Calculated density, volume per atom and density of states near the Fermi level of crystals that contain tin

For 14 crystals that contain tin, the density, volume per atom and density of states near the Fermi level listed here come from calculations with rVV10, carried out in the unnamed code. The mean atomic mass does not come from the calculations at all but simply from the composition in the formula.

| crystal | structure | density (g/cm³) | volume per atom (Å³) | mean atomic mass (u) | DOS within 0.2 eV of the Fermi level (states/eV per atom) |
|---|---|---|---|---|---|
| ReSnS4 | P-6m2 | 5.76 | 20.817 | 72.2 | 0.387 |
| SiSn3C2 | P3m1 | 5.71 | 19.791 | 68.0 | 0.287 |
| GeSn4C3 | R3m | 6.13 | 19.771 | 72.9 | 0.235 |
| VSnTe4 | P2/m | 6.24 | 30.154 | 113.3 | 0.791 |
| WSnS4 | P3m1 | 5.61 | 21.241 | 71.8 | 0.262 |
| SnGeSiC | R3m | 5.22 | 18.406 | 57.9 | 0.395 |
| MoSnSe3S | P3m1 | 5.79 | 23.124 | 80.6 | 0.391 |
| MgTiSnTe4 | R3m | 5.46 | 30.495 | 100.2 | 0.498 |
| SiSn4C3 | Pmm2 | 5.73 | 19.521 | 67.4 | 0.375 |
| Sn2C3 | R3m | 6.11 | 14.868 | 54.7 | 0.204 |
| Cd3SnTeSe3 | P4mm | 6.43 | 26.493 | 102.6 | 0.200 |
| V3GeSnC3 | P3m1 | 5.19 | 15.197 | 47.5 | 0.690 |
| CdAu2SnO4 | P4mm | 8.77 | 16.309 | 86.1 | 0.247 |
| TaSnTeSe3 | P3m1 | 6.96 | 26.411 | 110.7 | 0.728 |

- Sn2C3 has the smallest volume per atom in the table (14.868 Å³), and MgTiSnTe4 the largest (30.495 Å³).
- In most cases, the crystals with the larger volume per atom are also the ones with the higher mean atomic mass.
- Not every crystal follows suit. Although SiSn3C2 exceeds CdAu2SnO4 in volume per atom, with 19.791 Å³ against 16.309 Å³, its mean atomic mass of 68.0 u is lower than that of CdAu2SnO4, which is 86.1 u.
- A mean volume per atom of 28.388 Å³ for the 4 crystals that contain tellurium stands against 18.904 Å³ for all the others.